**Table of formation energy, elastic constant C11 and elastic constant C44 for crystals of three elements**

The table below covers 8 crystals of three elements. Its columns give the formation energy, elastic constant C11 and elastic constant C44. None of these values was measured. They come from MACE-MPA-0+D3(BJ) calculations in MACE. Unlike the other columns, the mean atomic mass depends only on the formula.

```
crystal                formation energy (eV/atom)  C11 (GPa)  C44 (GPa)  mean atomic mass (u)
SiPbCl6 (P312)                              −1.24         18       0.88                    56
RbNiCl3 (P6_3/mmc)                          −1.38         37       5.45                    50
NiIBr (R3m)                                 −0.51         68       5.68                    88
CdPbO2 (P4mm)                               −1.06         80       9.84                    88
MoTeSe (P6_3mc)                             −0.47        130      13.03                   101
HfGeO4 (P-42_1m)                            −2.75        251     107.86                    53
Ge2CO2 (I-4m2)                              −0.78        287      50.93                    38
TaFeSb (half-Heusler)                       −0.24        385      54.91                   120
```

Of all crystals here, HfGeO4 has the highest elastic constant C44: 107.86 GPa. SiPbCl6 has the lowest elastic constant C44: 0.88 GPa. Compare the elastic constant C11 with the elastic constant C44. On the whole, a higher elastic constant C11 comes with a higher elastic constant C44.

Take Ge2CO2 and HfGeO4. The elastic constant C11 of Ge2CO2 is higher, 287 GPa against 251 GPa. But its elastic constant C44 is lower, 50.93 GPa against 107.86 GPa. The mean elastic constant C44 is 56.21 GPa for the 3 crystals that contain oxygen. It is 15.99 GPa for all the others.